Results for crystals of space group R3 that contain oxygen: band gaps

This table gives the band gaps of 8 crystals of space group R3 that contain oxygen. The values are results of calculations with optB88-vdW in VASP 6.6.1. Each structure had first been relaxed with a different method, PBEsol. The mean atomic mass depends only on the formula. It is therefore not an outcome of the calculations.

| crystal | band gap (eV) | mean atomic mass (u) |
|---|---|---|
| HfZn2SnO6 | 2.77 | 52 |
| GaIn3O6 | 1.49 | 51 |
| AlGa2InO6 | 2.77 | 38 |
| Li4TaNb2BiO12 | 1.99 | 40 |
| ScFeBi2O6 | 0.77 | 61 |
| Al3GaO6 | 4.93 | 25 |
| Ga2InBiO6 | 1.66 | 56 |
| ScGa2InO6 | 2.91 | 40 |

Crystals with a higher mean atomic mass tend to have a smaller band gap. The rule is not strict. HfZn2SnO6 is an exception. Its mean atomic mass is higher than that of Li4TaNb2BiO12 (52 u against 40 u). Yet its band gap, 2.77 eV, is larger than that of Li4TaNb2BiO12, 1.99 eV.